## Calculated density and effective hole mass for crystals that contain sulfur

This section looks at 12 crystals that contain sulfur. For each of them, the density and effective hole mass were calculated with PBE, using the unnamed code.

| crystal | density (g/cm³) | hole mass (mₑ) |
|---|---|---|
| MgCd4Te4S (Cm) | 5.03 | 0.219 |
| Cd6TeSeS4 (C222) | 4.96 | 0.220 |
| Mg2PbSe2S (P-3m1) | 5.41 | 0.354 |
| MgZn2Cd3Se2S4 (P3m1) | 4.35 | 0.388 |
| Hf3TiS8 (Pmm2) | 4.38 | 0.415 |
| TiS2 (Pca2_1) | 3.54 | 0.443 |
| Mg2ZnSe2S (I-4m2) | 3.43 | 0.474 |
| AlGaCu2S4 (I-4) | 3.85 | 0.530 |
| Na3SbSe3S (R3m) | 3.60 | 0.783 |
| LiAgS (I4/mmm) | 3.52 | 1.336 |
| CrAl3Cd2S8 (R-3m) | 3.68 | 1.357 |
| Na4GeCS6 (Cm) | 2.09 | 2.898 |

Of the crystals in the table, Mg2PbSe2S has the highest density, at 5.41 g/cm³, and Na4GeCS6 has the lowest density, at 2.09 g/cm³. Crystals with a higher density mostly have a smaller effective hole mass, although this is a tendency and not a strict rule. CrAl3Cd2S8 and Mg2ZnSe2S go against this tendency. CrAl3Cd2S8 has the higher density of the two (3.68 g/cm³ against 3.43 g/cm³), but its effective hole mass (1.357 mₑ) is larger than that of Mg2ZnSe2S (0.474 mₑ). Likewise, AlGaCu2S4 does not follow the pattern when it is compared with TiS2. With 3.85 g/cm³ for AlGaCu2S4 and 3.54 g/cm³ for TiS2, AlGaCu2S4 has the higher density, but its effective hole mass is larger (0.530 mₑ against 0.443 mₑ). A mean density of 4.55 g/cm³ is found for the 4 crystals that contain magnesium, while the other crystals have a mean of 3.70 g/cm³.

With PBE, the volumes usually come out a little larger than the measured values, so the densities are a little too low.